### Crystals that contain oxygen compared by mean nearest-neighbour distance, elastic constant C44 and formation energy

The table lists the mean nearest-neighbour distance, elastic constant C44 and formation energy of 10 crystals that contain oxygen, all calculated with PBE in GPAW 26.7.0.

```
crystal	structure	mean nearest-neighbour distance (Å)	C44 (GPa)	formation energy (eV/atom)
Ba2InAgO4	P4/mmm	2.26	7	-1.80
SiPbO4	F-43m	1.70	10	-1.45
HfO2	P4_2/nmc	2.08	15	-3.41
SnO2	Fd-3m	1.92	24	-1.22
Sr4Sb2O	I4/mmm	2.87	24	-1.57
BaCaTi2O6	P4mm	2.04	43	-3.06
Sr2TiPbO6	P4mm	2.09	44	-2.36
TiGe2SnO6	P4/mmm	2.12	64	-1.47
SrSnO3	cubic perovskite	2.22	82	-2.17
PbTiO3	cubic perovskite	2.15	96	-2.25
```

- The elastic constant C44 ranges from 7 GPa for Ba2InAgO4 up to 96 GPa for PbTiO3.
- Sorting the crystals by elastic constant C44 leaves their mean nearest-neighbour distance without any recognisable pattern.
- The 4 crystals that contain titanium have a mean elastic constant C44 of 62 GPa, against 27 GPa for the others.

It should be kept in mind that such calculations do not establish that all of these crystals can be prepared, since some of them exist only on paper.